Listed below are the volume per atom, density and band gap of 16 crystals of space group C2/m. All values are calculated, with AM05 as the method and SIESTA 5.4.2 as the program.

| crystal | volume per atom (Å³) | density (g/cm³) | band gap (eV) |
|---|---|---|---|
| SrTl2PbI6 | 41.200 | 5.9 | 2.3 |
| Ba8Bi4NF | 37.801 | 6.2 | 0.8 |
| InAgSn2 | 24.170 | 7.9 | 0.0 |
| Y2AlSi2Pb | 21.325 | 6.1 | 0.0 |
| Na3Li2Cl5 | 20.649 | 2.1 | 5.4 |
| Y2AlSi2Sn | 20.485 | 5.1 | 0.0 |
| AgBiO2 | 18.505 | 7.8 | 1.0 |
| AgSbO2 | 17.297 | 6.3 | 1.5 |
| AgAsO2 | 15.315 | 5.8 | 1.8 |
| Ru2Mo | 13.971 | 11.8 | 0.0 |
| Zn13Fe | 13.254 | 8.1 | 0.0 |
| Y2Si2O7 | 12.976 | 4.0 | 5.0 |
| ZrNbN2 | 11.113 | 7.9 | 0.0 |
| Co3Cu2 | 10.664 | 9.5 | 0.0 |
| HfSi3O8 | 8.946 | 6.0 | 3.3 |
| Si3GeO8 | 8.314 | 4.7 | 3.4 |

Where the band gap is larger, the density is usually lower. This does not hold for AgSbO2 and Y2AlSi2Sn. The band gap is 1.5 eV for AgSbO2 and 0.0 eV for Y2AlSi2Sn, while the density is 6.3 g/cm³ and 5.1 g/cm³, so the density of AgSbO2 is higher. A similar departure is observed when AgBiO2 is compared with Y2AlSi2Pb. The band gap is larger for AgBiO2 (1.0 eV) than for Y2AlSi2Pb (0.0 eV), whereas the density of AgBiO2 (7.8 g/cm³) is higher than that of Y2AlSi2Pb (6.1 g/cm³). Along AgAsO2 5.8 g/cm³, AgSbO2 6.3 g/cm³, AgBiO2 7.8 g/cm³, where a single element descends its group, each step brings an increase in the density.

The band gaps reported here, calculated with AM05, are usually smaller than measured values.